### Band gaps of crystals that contain fluorine

We calculated band gaps for 15 crystals that contain fluorine with LDA (VWN), using FLEUR, and put the results in the table below. Before any of this, the crystal structures were relaxed using PBE. The mean atomic mass follows directly from the chemical formula, so no calculation was needed for it.

| crystal | mean atomic mass (u) | band gap (eV) |
|---|---|---|
| ScF3 (ReO3 type) | 25 | 6.0 |
| NaF (rock salt) | 21 | 5.8 |
| Na4LiF5 (I4/mmm) | 19 | 5.8 |
| Sr3PbF8 (Cmmm) | 52 | 5.0 |
| CsCdF3 (cubic perovskite) | 60 | 3.0 |
| Ca3MgF8 (Cmmm) | 25 | 6.2 |
| CsHgF3 (cubic perovskite) | 78 | 0.4 |
| CaLiInF6 (P-31c) | 31 | 5.2 |
| MgMnF4 (Cmmm) | 26 | 2.0 |
| Mg3PbF8 (Cmmm) | 36 | 3.6 |
| InF3 (ReO3 type) | 43 | 3.3 |
| Ca2MgF6 (P-3m1) | 24 | 6.1 |
| Ca3PbF8 (Cmmm) | 40 | 5.0 |
| Mg3PbF8 (Pm-3m) | 36 | 4.0 |
| InF3 (R-3c) | 43 | 3.7 |

The largest band gap in the table belongs to Ca3MgF8, at 6.2 eV, and the smallest to CsHgF3, at 0.4 eV. Mean atomic mass and band gap mostly pull in opposite directions in this table. It doesn't hold for Sr3PbF8 compared with MgMnF4. Its mean atomic mass is higher (52 u against 26 u), yet its band gap, at 5.0 eV, is larger than that of MgMnF4, at 2.0 eV. There's a further exception with Na4LiF5 and Ca3MgF8. The mean atomic mass of Ca3MgF8 (25 u) is higher than that of Na4LiF5 (19 u), and yet the band gap of Ca3MgF8, 6.2 eV, is larger than that of Na4LiF5, 5.8 eV. If you split off the 4 crystals that contain calcium, their average band gap is 5.6 eV, compared with 3.9 eV for the others.